Table of work function and density of states near the Fermi level, calculated with vdW-DF-cx in VASP, covering 7 films that contain titanium. These calculations use geometries relaxed earlier with PBE.

```
crystal        crystal structure                     film  work function (eV)  DOS within 0.2 eV of the Fermi level (states/eV per atom)
HfTiRu2(110)                   –   9 Å, Ti at the surface               4.601                                                      0.771
TiTa(010)                   Cmmm                    4.6 Å               4.553                                                      1.908
Ti3CN2(10-10)              P-3m1                   10.5 Å               3.985                                                      0.395
TiTa2Mo3(100)                  –  10 Å, Ti at the surface               3.785                                                      1.247
TiSi(010)                   Cmmm                    8.4 Å               3.748                                                      0.872
Ti2N(110)               I4_1/amd                    5.9 Å               3.419                                                      1.032
HfTi2N3(110)              I4/mmm                    8.7 Å               2.663                                                      0.490
```

TiTa(010) has the highest density of states near the Fermi level, at 1.908 states/eV per atom. Ti3CN2(10-10) has the lowest, at 0.395 states/eV per atom. Between the density of states near the Fermi level and the work function there is no clear connection in this set.